Computed density of states near the Fermi level and net spin moment per atom of crystals that contain chromium

For 7 crystals that contain chromium we computed the density of states near the Fermi level and net spin moment per atom at the RPBE level in GPAW. The results are given in the following table. For the structures, we relied on a prior relaxation with PBEsol. Unlike the other columns, the mean atomic mass is simply worked out from the formula.

```
crystal	mean atomic mass (u)	DOS within 0.2 eV of the Fermi level (states/eV per atom)	net moment per atom (μB)
CrGaP (P-62m)	50.9	0.722	0.222
Sr2TiCrTe6 (P-3m1)	104.1	0.567	0.272
CrB2 (P6/mmm)	24.5	0.882	0.287
CrAs2O6 (P-31m)	33.1	0.359	0.332
CrMoC2 (R-3m)	43.0	0.498	0.404
CrP2 (P6/mmm)	38.0	0.916	0.730
CrFeTe2 (P-3m1)	90.8	0.447	1.010
```

Looking at the net spin moment per atom, CrFeTe2 comes out on top with 1.010 μB, and CrGaP comes last with 0.222 μB. The net spin moment per atom and the density of states near the Fermi level appear unrelated in this table, at least in any clear way.